## Density and formation energy across crystals of space group Cm

The table below collects the density and formation energy for 13 crystals of space group Cm, computed with PBE+D3(BJ) in VASP.

```
crystal	density (g/cm³)	formation energy (eV/atom)
Bi2Te2Se	8.10	-0.21
Hf4Te3Se5	7.97	-1.13
W2MoSe3S3	7.87	-0.78
HfNbSn2Te8	7.19	-0.34
InBiSb2Te6	6.98	-0.18
HfSeS	6.97	-1.51
ZrHf3Te4S4	6.85	-1.24
ReMoP2Cl2	6.57	-0.14
In3Sb3Te4SeS4	5.91	-0.33
Sb4Se5S	5.87	-0.28
PtSn3Se2S6	5.66	-0.47
TiMo3Se2S6	5.36	-0.95
Hf2TiSnS8	5.11	-1.29
```

There is no obvious connection in this table between the formation energy of a crystal and its density. Of all the crystals here, Bi2Te2Se gives the highest density, 8.10 g/cm³, and Hf2TiSnS8 the lowest density, 5.11 g/cm³.

Here the calculations say nothing about whether each crystal can be made. Some of them exist only on paper.